The table lists 12 crystals of space group R3m with their c-axis Drude plasma energy, lattice parameter a, formation energy and basal-plane product of resistivity and mean free path, calculated with r2SCAN in the unnamed plane-wave code.

```
crystal  c-axis Drude plasma energy (eV)  a (Å)  formation energy (eV/atom)  basal-plane product of resistivity and mean free path (×10⁻¹⁶ Ω m²)
WGeC2                                3.3  3.180                       0.567                                                                13.89
VMoC2                                4.7  3.228                       0.158                                                                 8.77
TaMoC2                               5.0  3.365                       0.082                                                                10.92
RuWN                                 3.0  2.875                       0.047                                                                10.55
AlInSbN                              2.2  3.911                      -0.092                                                                33.15
VWCN                                 2.6  3.024                      -0.425                                                                 6.93
TiVC                                 4.6  3.000                      -0.630                                                                10.11
TaNbVC2                              5.3  3.090                      -0.635                                                                13.36
TiTaVC2                              2.7  3.051                      -0.726                                                                24.10
VWCO                                 1.6  3.088                      -0.772                                                                 6.50
NbVCN                                3.7  3.051                      -0.893                                                                 7.89
TaNbCN                               4.3  3.144                      -0.956                                                                 6.83
```

TaNbVC2 has the highest c-axis Drude plasma energy (5.3 eV) and VWCO the lowest c-axis Drude plasma energy (1.6 eV). No tendency linking the lattice parameter a to the c-axis Drude plasma energy can be made out from these values. The 4 crystals that contain tungsten have a mean c-axis Drude plasma energy of 2.6 eV, the others one of 4.1 eV.

It is not shown by these calculations that all of the crystals can be made. Some exist only on paper.